This table gives the formation energy, density and maximum atomic spin moment of 7 crystals that contain ruthenium. The values come from LDA calculations run in VASP 6.6.1.

| crystal | structure | formation energy (eV/atom) | density (g/cm³) | max. spin moment of an atom (μB) |
|---|---|---|---|---|
| CoPdRu2Si2 | P-6m2 | -0.32 | 9.469 | 0.000 |
| Sr2ZrRuO6 | P4/mcc | -2.95 | 6.149 | 0.002 |
| Ba2TaRuO6 | P4/mmm | -2.84 | 8.389 | 0.331 |
| PtRu7 | P4/mmm | 0.52 | 13.596 | 0.401 |
| AuRuC2O6 | R-3 | -1.08 | 6.721 | 0.610 |
| CoIrRu | P3m1 | 0.09 | 15.591 | 0.841 |
| Sr2HfRuO6 | I4/m | -3.02 | 7.402 | 1.334 |

CoIrRu has the highest density, with 15.591 g/cm³. Sr2ZrRuO6 has the lowest, with 6.149 g/cm³. The formation energy and the density tend to rise together. Where the formation energy is higher, the density is mostly higher too.

Sr2ZrRuO6 and Sr2HfRuO6 go against this tendency. Sr2ZrRuO6 has the higher formation energy of the two (-2.95 eV/atom against -3.02 eV/atom). Yet its density is lower (6.149 g/cm³ against 7.402 g/cm³). For the 4 crystals that contain oxygen, the density averages 7.165 g/cm³. For all others it averages 12.885 g/cm³.